Calculated minimum direct gap and effective electron mass of crystals that contain antimony

The minimum direct gap and effective electron mass given here for 19 crystals that contain antimony come from PBEsol calculations in SIESTA. All calculations use structures relaxed earlier with r2SCAN. Mean atomic masses follow from the formulas, not from the calculations.

```
crystal,structure,minimum direct gap (eV),mean atomic mass (u),electron mass (mₑ)
NbAl2SbO8,Cm,3.018,33,0.60
TlSbO3,R-3,1.071,75,0.67
LaSc2SbO6,R32,1.093,45,0.47
Mg2BiSb3O12,Cmm2,0.377,45,0.23
NbGa2SbO8,Cm,2.476,40,0.43
Zn2Si2SbAsP2,P1,0.816,56,0.23
B5Sb3As2,Imm2,0.827,57,0.29
K2TaSbO6,P4/mmm,1.256,48,0.22
NaSb3H2O9,P-1,1.895,36,0.40
Mg2TaSb3O12,Cmm2,1.774,44,0.38
Sc2NbSbO8,Cm,3.388,36,0.98
Zr2Pb4Sb2O13,Imm2,2.013,70,0.37
TaSbO5,I4mm,2.004,55,0.95
Mg2Sb3AsO12,Cmm2,0.914,38,0.25
ScSbO3,R-3,2.881,43,0.78
Al4Sb3As,R3m,0.475,69,0.11
Mg2Ge2Sb3P,C2,0.476,74,0.06
NbIn2SbO8,Cm,1.863,48,0.36
LuSbO3,R-3,3.174,69,0.65
```

The effective electron mass is largest for Sc2NbSbO8 and smallest for Mg2Ge2Sb3P, at 0.98 mₑ and 0.06 mₑ. The effective electron mass mostly follows the minimum direct gap, being larger in crystals whose minimum direct gap is larger. Against this, Zr2Pb4Sb2O13 has a larger minimum direct gap than TlSbO3 (2.013 eV against 1.071 eV) but a smaller effective electron mass (0.37 mₑ against 0.67 mₑ).

Such calculations leave open whether all of these crystals can be made, and some have never existed beyond paper.